### Point defects in crystals that contain sulfur, calculated substitution energy and distance to the site's neighbours

Listed: substitution energy and distance to the site's neighbours of 12 point defects in crystals that contain sulfur. All values were calculated with PBE in GPAW 26.7.0.

| crystal | crystal structure | defect | substitution energy (eV) | mean distance to neighbours (Å) |
|---|---|---|---|---|
| Cu2H2SO | Pm | As-doped, +0.8% biaxial strain in the (001) plane, cell of 24 atoms | 0.8 | 1.564 |
| ZnBeS2 | P3m1 | Cl-doped, −3% biaxial strain in the (0001) plane, cell of 36 atoms | 2.4 | 2.405 |
| ZnS | wurtzite | Se-doped, cell of 36 atoms | 0.3 | 2.448 |
| TaCu3S4 | P-43m | As-doped, cell of 32 atoms | 1.9 | 2.468 |
| ZnCd2S3 | P3m1 | Ga-doped, cell of 24 atoms | 1.0 | 2.490 |
| Sn2TeS3 | Ima2 | Ti-doped, cell of 24 atoms | -2.3 | 2.582 |
| Ga2In2SeS3 | Pm | Cd-doped, cell of 32 atoms | 1.0 | 2.613 |
| Mo2TeSe2S | – | Ta-doped, sheet, cell of 36 atoms | -0.5 | 2.685 |
| GeS | – | Br-doped, sheet, cell of 32 atoms | 0.9 | 2.882 |
| ZrSO | P4/nmm | As-doped, cell of 24 atoms | 2.5 | 2.958 |
| Ta4SeS | – | Cl-doped, sheet, cell of 24 atoms | 0.7 | 3.090 |
| Lu4P2S3 | P-6m2 | Ge-doped, cell of 27 atoms | 1.2 | 3.120 |

Distance to the site's neighbours: maximum for Ge-doped Lu4P2S3 (3.120 Å), minimum for As-doped Cu2H2SO (1.564 Å). The substitution energy does not follow the distance to the site's neighbours in any clear way here. Ti-doped Sn2TeS3 (distance to the site's neighbours 2.582 Å, substitution energy -2.3 eV) and Cd-doped Ga2In2SeS3 (distance to the site's neighbours 2.613 Å, substitution energy 1.0 eV) match in the one property but not in the other. Defect energies are given for neutral defects, with atoms exchanged with the pure elements.